Calculated density of states near the Fermi level, formation energy and volume per atom of crystals that contain lanthanum

The density of states near the Fermi level, formation energy and volume per atom reported here for 10 crystals that contain lanthanum are calculated values. I obtained them with r2SCAN, as implemented in VASP, and list them in the table. Unlike the other columns, the mean atomic mass is not a result of the calculations but is fixed by the formula.

| crystal | DOS within 0.2 eV of the Fermi level (states/eV per atom) | formation energy (eV/atom) | volume per atom (Å³) | mean atomic mass (u) |
|---|---|---|---|---|
| LaTe (wurtzite) | 1.92 | -1.220 | 44.667 | 133 |
| La2Sb (I4/mmm) | 1.25 | -1.081 | 33.030 | 133 |
| La2As (I4/mmm) | 1.19 | -1.169 | 28.941 | 118 |
| La2P (I4/mmm) | 1.19 | -1.119 | 27.409 | 103 |
| LaMgGe (I4_1md) | 0.70 | -0.648 | 25.914 | 79 |
| La2HfTe2N2 (P-6m2) | 0.34 | -1.209 | 23.289 | 106 |
| LaPd2As2 (I4/mmm) | 0.30 | -1.004 | 19.588 | 100 |
| LaMg2TaO6 (P4/mmm) | 0.16 | -2.143 | 15.414 | 46 |
| KLaNb2O6 (I-42m) | 0.28 | -3.030 | 13.003 | 46 |
| La2AlRuO6 (R-3) | 0.43 | -3.029 | 11.683 | 50 |

As a rule, though not without exception, a crystal with a larger volume per atom also has a higher mean atomic mass here. This does not hold for LaMg2TaO6 and La2AlRuO6. Although LaMg2TaO6 has the larger volume per atom (15.414 Å³ against 11.683 Å³), its mean atomic mass (46 u) is lower than that of La2AlRuO6 (50 u). Of the crystals in the table, 3 contain oxygen. Their volume per atom averages 13.367 Å³, against 28.977 Å³ for all others.